# Table of band gaps for crystals of space group R3

For 8 crystals of space group R3, we calculated the band gaps with vdW-DF-cx in SIESTA, and the results are gathered in the table below. The crystal structures were not relaxed with the same method. That step had already been done with PBE. We should keep in mind that the mean atomic mass comes from the formula alone, not from the calculations.

<table>
<tr><th>crystal</th><th>band gap (eV)</th><th>mean atomic mass (u)</th></tr>
<tr><td>CaZnSn2O6</td><td>1.86</td><td>43.89</td></tr>
<tr><td>GaIn3O6</td><td>1.08</td><td>51.02</td></tr>
<tr><td>ZnCdSn2O6</td><td>1.00</td><td>51.12</td></tr>
<tr><td>ScFe3O6</td><td>0.50</td><td>30.85</td></tr>
<tr><td>CrFe3O6</td><td>0.00</td><td>31.55</td></tr>
<tr><td>Ir4Si3Ge</td><td>0.00</td><td>115.72</td></tr>
<tr><td>Ni4Si3Ge</td><td>0.00</td><td>48.96</td></tr>
<tr><td>Co4Si3Ge</td><td>0.00</td><td>49.08</td></tr>
</table>

The mean atomic mass does not follow the band gap in any clear way across this table. The 3 crystals that contain germanium have a mean band gap of 0.00 eV, while the others have a mean of 0.89 eV.